I ran PET-OMAD-S+D3(BJ) calculations in UPET 0.3.1 for 9 crystals of space group P-3m1 that contain sulfur, and the table gives their lattice parameter a, density and formation energy. Mean atomic masses are taken from the formulas and are not calculated results.

```
crystal  a (Å)  density (g/cm³)  formation energy (eV/atom)  mean atomic mass (u)
Hf2SN2   3.533           10.185                      -1.990                 83.41
BaNa2S2  4.478            3.252                      -1.608                 49.49
K2BaS2   4.734            3.076                      -1.587                 55.93
LiGaS2   3.467            3.767                      -1.072                 35.20
BaAg2S2  4.241            6.320                      -0.967                 83.44
MoSeS    3.170            6.572                      -0.890                 68.99
Mo2Se3S  3.200            7.072                      -0.793                 76.81
Al2SeS   3.599            3.131                      -0.738                 41.25
W2Se3S   3.206            9.656                      -0.679                106.11
```

The density and the lattice parameter a tend to move in opposite directions in this set. The tendency does not hold for Hf2SN2 and MoSeS. With 10.185 g/cm³ against 6.572 g/cm³, Hf2SN2 has the higher density, but its lattice parameter a, 3.533 Å, is larger than that of MoSeS, 3.170 Å. For K2BaS2 the lattice parameter a is 4.734 Å and for Al2SeS it is 3.599 Å, a clear difference, even though their density values, 3.076 g/cm³ and 3.131 g/cm³, are nearly the same.